The table lists the electron affinity and mean nearest-neighbour distance of 6 sheets that contain bismuth, calculated with PBE+D4 in VASP.

```
crystal	form	electron affinity (eV)	mean nearest-neighbour distance (Å)
BiClO	2 layers	4.774	2.569
Bi2S3	single layer	5.267	2.776
Bi2Se2S	turned 180°, Se over Bi	5.049	2.874
Bi2Se3	parallel, Se over Se	5.009	2.899
Bi2Te2Se	3 layers	4.634	3.054
Bi2Te3	3 layers	4.460	3.099
```

In most cases, the electron affinity is smaller where the mean nearest-neighbour distance is larger. The tendency does not hold for Bi2Se2S relative to BiClO: with 2.874 Å against 2.569 Å, Bi2Se2S has the larger mean nearest-neighbour distance, but its electron affinity of 5.049 eV is larger than that of BiClO, 4.774 eV. With 3.099 Å, Bi2Te3 shows the largest mean nearest-neighbour distance of the crystals listed, whereas BiClO shows the smallest mean nearest-neighbour distance, 2.569 Å.